**Energies of the first bright exciton of crystals of two elements**

The table below lists the energies of the first bright exciton of 7 crystals of two elements, calculated with HSE06+BSE in VASP. The relaxation of the structures was done separately, with r2SCAN, before these calculations. The mean atomic mass needs no calculation of this kind, since it follows from the formula of each crystal.

| crystal | structure | first bright exciton (eV) | mean atomic mass (u) |
|---|---|---|---|
| BaO2 | Pa-3 | 2.328 | 56.4 |
| TiO2 | Pbcn | 3.784 | 26.6 |
| Ta2O5 | C2/m | 4.039 | 63.1 |
| ZrO2 | I4_1/amd | 5.219 | 41.1 |
| ZrO2 | P4_2/nmc | 5.365 | 41.1 |
| MgO | rock salt | 5.979 | 20.2 |
| CaF2 | fluorite | 8.289 | 26.0 |

The energy of the first bright exciton and the mean atomic mass mostly move in opposite directions here: when the energy of the first bright exciton is higher, the mean atomic mass tends to be lower. Compare ZrO2 (I4_1/amd) and TiO2: the energy of the first bright exciton is higher for ZrO2 (I4_1/amd) (5.219 eV, against 3.784 eV), but the mean atomic mass is higher (41.1 u, against 26.6 u). The energy of the first bright exciton ranges from 2.328 eV for BaO2 to 8.289 eV for CaF2.